**Calculated maximum atomic spin moment and gap between filled and empty levels of point defects in crystals that contain oxygen**

Using GPAW at the PBE level, we calculated the maximum atomic spin moment and gap between filled and empty levels of 12 point defects in crystals that contain oxygen. The table summarizes the results. Before the calculations, each crystal structure was relaxed with PBEsol.

| crystal | crystal structure | defect | max. spin moment of an atom (μB) | gap between filled and empty levels (eV) |
|---|---|---|---|---|
| Ga3InO6 | Cm | 5.56% N | 0.298 | 1.0 |
| Si2SnO6 | C2 | Sn vacancy, cell of 35 atoms | 0.482 | 0.5 |
| SrCu2O2 | I4_1/amd | 25% Co | 1.750 | 0.5 |
| NaClO4 | Cmcm | Cl vacancy, cell of 35 atoms | 0.502 | 0.4 |
| Si3GeO8 | P-4 | Si vacancy (site 2 of 2), cell of 23 atoms | 0.503 | 0.4 |
| ZnBe3O4 | I-42m | Zn vacancy, +0.5% biaxial strain in the (001) plane, cell of 31 atoms | 0.288 | 0.3 |
| WMoO6 | Cmm2 | 4.17% N | 0.222 | 0.1 |
| HfTiO4 | Cm | 25% Nb | 0.299 | 0.1 |
| Hf2SiSnO8 | Imm2 | Hf vacancy (site 1 of 2), cell of 23 atoms | 0.369 | 0.0 |
| Al3GaO6 | R3 | 16.7% Zr | 0.272 | 0.0 |
| AlGa2InO6 | R3 | Cd-doped, cell of 40 atoms | 0.067 | 0.0 |
| AlGa3O6 | Cm | 16.7% Zn | 0.098 | 0.0 |

Among these crystals, the maximum atomic spin moment of SrCu2O2 with 25% Co is largest, at 1.750 μB. That of Cd-doped AlGa2InO6 is smallest, at 0.067 μB. In most cases, the maximum atomic spin moment is larger where the gap between filled and empty levels is larger. Compared with the Cl vacancy in NaClO4, Ga3InO6 with 5.56% N has a larger gap between filled and empty levels, 1.0 eV against 0.4 eV, and nevertheless a smaller maximum atomic spin moment, 0.298 μB against 0.502 μB.